The table lists the mean nearest-neighbour distance and density of states near the Fermi level of 16 films with (100) faces that contain platinum. All values were calculated with PBEsol in VASP.

| crystal | crystal structure | film | mean nearest-neighbour distance (Å) | DOS within 0.2 eV of the Fermi level (states/eV per atom) |
|---|---|---|---|---|
| Hf4CdPt(100) | C2/m | 5.6 Å | 2.83 | 2.1 |
| Pd2Pt3(100) | – | 8 Å, Pd at the surface | 2.67 | 1.7 |
| TiPt(100) | Pmma | 6.9 Å | 2.66 | 1.2 |
| Zr3TaZnPt(100) | – | 11 Å, Ta at the surface | 2.73 | 1.2 |
| Zr3HfZnPt(100) | – | 11 Å, Hf at the surface | 2.75 | 1.2 |
| Zr4ZnPt(100) | C2/m | 10.9 Å | 2.77 | 1.2 |
| Fe2PdPt(100) | I4/mmm | 3.8 Å | 2.54 | 1.0 |
| Ti2AlPt2As(100) | Pmn2_1 | 3.9 Å | 2.52 | 0.8 |
| CoPtSiGe(100) | P2_1 | 4.8 Å | 2.36 | 0.8 |
| TiPtSi2(100) | Pmn2_1 | 6.0 Å | 2.49 | 0.6 |
| Ti2Pt6Si3Ge(100) | – | 7 Å, Ti at the surface | 2.46 | 0.5 |
| NiPt2Te2Se(100) | – | 8 Å, Se at the surface | 2.49 | 0.4 |
| TaPt3(100) | Pmmn | 6.8 Å | 2.69 | 0.4 |
| GaPt2Sb(100) | Pmn2_1 | 7.6 Å | 2.51 | 0.4 |
| PtSi(100) | Pnma | 11.1 Å | 2.39 | 0.3 |
| Pt2SiGe(100) | – | 10 Å, Ge at the surface | 2.45 | 0.2 |

In general, a higher density of states near the Fermi level goes with a larger mean nearest-neighbour distance, with some exceptions. An exception is CoPtSiGe(100). Its density of states near the Fermi level is higher than that of NiPt2Te2Se(100) (0.8 states/eV per atom against 0.4 states/eV per atom), but its mean nearest-neighbour distance is smaller: 2.36 Å against 2.49 Å. For the 5 crystals that contain silicon, the mean density of states near the Fermi level is 0.5 states/eV per atom, against 1.1 states/eV per atom for the rest.